Calculations with rev-vdW-DF2, performed in VASP, provide the volume per atom and density of the 9 crystals of space group P4mm that contain selenium tabulated below. The column for mean atomic mass requires no calculation, since it is determined by the chemical formula.

```
crystal     mean atomic mass (u)  volume per atom (Å³)  density (g/cm³)
Pb4TeSe3                  149.16                 30.78              8.0
Ni11Ge2Se4                 65.10                 13.85              7.8
CdPbSe2                   119.39                 27.75              7.1
Sn2TeSe                   111.00                 27.31              6.7
Cd7SnSe6S2                 90.22                 22.95              6.5
Sn4TeSe3                  104.92                 28.80              6.0
CdSn3Se4                   98.05                 26.95              6.0
Ge4TeSe3                   81.88                 24.07              5.6
ZnCdSe2                    83.93                 25.47              5.5
```

As a rule, though not without exceptions, a larger volume per atom is accompanied by a higher mean atomic mass. Against this tendency, Sn4TeSe3 has a larger volume per atom than CdPbSe2 (28.80 Å³ and 27.75 Å³) but a lower mean atomic mass (104.92 u and 119.39 u). The series Ge4TeSe3 24.07 Å³, Sn4TeSe3 28.80 Å³, Pb4TeSe3 30.78 Å³ replaces one element by successive members further down the same group. The volume per atom increases with every step. The largest volume per atom in the table belongs to Pb4TeSe3 (30.78 Å³), whereas the smallest volume per atom is found for Ni11Ge2Se4 (13.85 Å³). Averaged over the 4 crystals that contain tellurium, the volume per atom is 27.74 Å³. The average for the other crystals is 23.39 Å³.